**Point defects in crystals that contain lithium: maximum atomic spin moment and gap between filled and empty levels**

The table below lists the calculated maximum atomic spin moment and gap between filled and empty levels of 7 point defects in crystals that contain lithium. All values were obtained with rSCAN in VASP. The crystal structures used here had been relaxed beforehand with PBEsol.

| crystal | crystal structure | defect | max. spin moment of an atom (μB) | gap between filled and empty levels (eV) |
|---|---|---|---|---|
| Li2MnSiO4 | I-42m | O vacancy (site 2 of 2), cell of 31 atoms | 4.45 | 2.306 |
| Li2TiSiO5 | P4/nmm | Li-on-Ti antisite, cell of 36 atoms | 1.11 | 0.126 |
| Li2TaNbO6 | R3 | Mo-doped, cell of 40 atoms | 0.72 | 0.000 |
| Li2S | antifluorite | H interstitial, cell of 49 atoms | 0.31 | 1.679 |
| LiTaGeO5 | C2/c | Ga-doped, cell of 32 atoms | 0.23 | 0.000 |
| BaLi2Ta2O7 | I4/mmm | Li vacancy, cell of 23 atoms | 0.14 | 0.000 |
| KLiTe | P4/nmm | Li-on-Te antisite, +1.5% biaxial strain in the (001) plane, cell of 24 atoms | 0.06 | 0.000 |

Of all entries, the Li-on-Te antisite in KLiTe shows the smallest maximum atomic spin moment, 0.06 μB, and the O vacancy in Li2MnSiO4 the largest, 4.45 μB. The gap between filled and empty levels and the maximum atomic spin moment tend to rise together: a larger gap between filled and empty levels usually comes with a larger maximum atomic spin moment. Not every pair follows the rule. For the H interstitial in Li2S the gap between filled and empty levels is 1.679 eV and for the Li-on-Ti antisite in Li2TiSiO5 it is 0.126 eV, yet the maximum atomic spin moment of the H interstitial in Li2S (0.31 μB) is smaller than that of the Li-on-Ti antisite in Li2TiSiO5 (1.11 μB).